# Calculated change in volume per atom and maximum gap near the Fermi level of point defects in crystals that contain silicon

Here are the change in volume per atom and maximum gap near the Fermi level of 11 point defects in crystals that contain silicon, as obtained from r2SCAN calculations with the unnamed code.

```
crystal	crystal structure	defect	change in volume (%)	max. gap near the Fermi level (eV)
SiSn6O8	F-43m	Tl-doped, cell of 30 atoms	-1.174	1.368
SiGe5N8	Pm	Sb-doped, cell of 28 atoms	2.714	1.566
Si3N4	P6_3/m	8.33% Pb	5.354	2.980
Si9Ge	Cm	11.1% B	-8.756	0.359
Si7Ge	Cm	3.57% Al	0.848	0.684
SiGe3	C2/m	Sn-doped, cell of 48 atoms	1.285	0.539
SiC	wurtzite	Li-doped, cell of 72 atoms	0.690	1.604
Ba3SiO5	I4/mcm	S-doped, cell of 36 atoms	4.186	3.955
Si3Ge	P3m1	P-doped, cell of 36 atoms	-0.482	0.424
Si4Ge3	R3m	4.17% P	-0.442	0.299
Si2Ge	Cm	6.25% Ga	0.020	0.678
```

There is a tendency for the change in volume per atom to be larger where the maximum gap near the Fermi level is larger. Tl-doped SiSn6O8 and Sn-doped SiGe3 go against this: the maximum gap near the Fermi level of Tl-doped SiSn6O8 is larger (1.368 eV against 0.539 eV), yet its change in volume per atom is smaller (-1.174 % against 1.285 %). Si3N4 with 8.33% Pb has the largest change in volume per atom in the table at 5.354 %, and Si9Ge with 11.1% B the smallest change in volume per atom at -8.756 %.